## Calculated density and maximum zone-centre phonon frequency without LO shift for crystals of space group R3

Using UPET and PET-OMat-S, I worked out the density and maximum zone-centre phonon frequency without LO shift of 13 crystals of space group R3. The results are gathered in the table. No calculation lies behind the mean atomic mass. The formula fixes it.

```
crystal	density (g/cm³)	mean atomic mass (u)	max. phonon at Γ, no LO shift (cm⁻¹)
Ga3In3WO12	6.9	48.92	827.96
Zr3Nb3SnSb	8.0	99.11	218.17
Li5AuCl6	2.8	37.03	371.88
Fe4Si3Pb	8.2	64.35	403.59
MnFe2BiO6	6.6	47.16	590.95
Ni3PtGe4	9.8	82.71	210.04
Ti2FeRuO6	5.5	34.86	631.88
Pd4Si3Ge	8.1	72.82	256.35
Ca2NbAlS6	2.7	39.24	363.54
Ti2NiCuO6	5.0	31.40	650.83
Al4Ni3Pt	7.6	59.89	382.03
LaAl2SbO6	6.1	41.06	744.17
InAu4Sb	13.6	170.74	160.83
```

- Ga3In3WO12 has the highest maximum zone-centre phonon frequency without LO shift here (827.96 cm⁻¹), while InAu4Sb sits at the other end with 160.83 cm⁻¹.
- As a rule of thumb, the mean atomic mass and the maximum zone-centre phonon frequency without LO shift pull in opposite directions here: where the mean atomic mass is higher, the maximum zone-centre phonon frequency without LO shift tends to be lower.
- The tendency does not hold for Ga3In3WO12 compared with Li5AuCl6. Although the mean atomic mass of Ga3In3WO12 is higher (48.92 u against 37.03 u), its maximum zone-centre phonon frequency without LO shift, 827.96 cm⁻¹, is higher than the 371.88 cm⁻¹ of Li5AuCl6.
- On average, the maximum zone-centre phonon frequency without LO shift is 689.16 cm⁻¹ for the 5 crystals that contain oxygen and 295.80 cm⁻¹ for the rest.